What follows is a table of 8 crystals of space group R3, each given with its band gap and effective electron mass. None of these figures was measured: they come from calculations with PBE, carried out in the unnamed code.

| crystal | band gap (eV) | electron mass (mₑ) |
|---|---|---|
| Ni3SO6 | 0.5 | 3.49 |
| HfTiInCuO6 | 1.1 | 1.94 |
| LuScAlBiO6 | 2.7 | 1.25 |
| Na2Nb2Se3O3 | 0.6 | 0.98 |
| KNaNb2O6 | 2.5 | 0.88 |
| Mg2ZrSnS6 | 0.9 | 0.38 |
| Cd2SiSnO6 | 1.5 | 0.20 |
| Ag3SI | 0.5 | 0.16 |

No consistent connection between band gap and effective electron mass can be read from these values.